This table holds calculated band gaps for 14 crystals of three elements. The method was WC, and the program was GPAW. Geometry relaxation was done separately, using HSE06. Mean atomic mass is a property of the formula, not an output of the calculations.

| crystal | structure | band gap (eV) | mean atomic mass (u) |
|---|---|---|---|
| Hf3Si3N8 | C2 | 1.8 | 52.3 |
| ZrSiS4 | I4_1/amd | 1.4 | 41.3 |
| ZnSiAs2 | I-42d | 1.0 | 60.8 |
| HfSiO4 | I4_1/amd | 5.2 | 45.1 |
| BiFeO3 | R3c | 0.8 | 62.6 |
| ScAgS2 | I-42d | 1.7 | 54.2 |
| Mg4Te3S | Cm | 1.7 | 64.0 |
| ZnBeTe2 | I-42d | 2.1 | 82.4 |
| AlInP2 | I-42d | 1.6 | 50.9 |
| NbGaO4 | P2/c | 3.1 | 37.8 |
| SnPbTe2 | R3m | 0.4 | 145.3 |
| LuSiO | R-3m | 0.7 | 73.0 |
| KNbO3 | R3m | 2.4 | 36.0 |
| Zr3TiO8 | I-42m | 3.5 | 37.5 |

A higher mean atomic mass usually goes with a smaller band gap in this table. Compare ZnBeTe2 and ZrSiS4. ZnBeTe2 has the higher mean atomic mass, 82.4 u against 41.3 u. Its band gap, 2.1 eV, is still larger than the 1.4 eV of ZrSiS4. The band gap is largest for HfSiO4 and smallest for SnPbTe2. The two values are 5.2 eV and 0.4 eV. Mean band gap: 2.6 eV for the 6 crystals that contain oxygen, 1.5 eV for the others.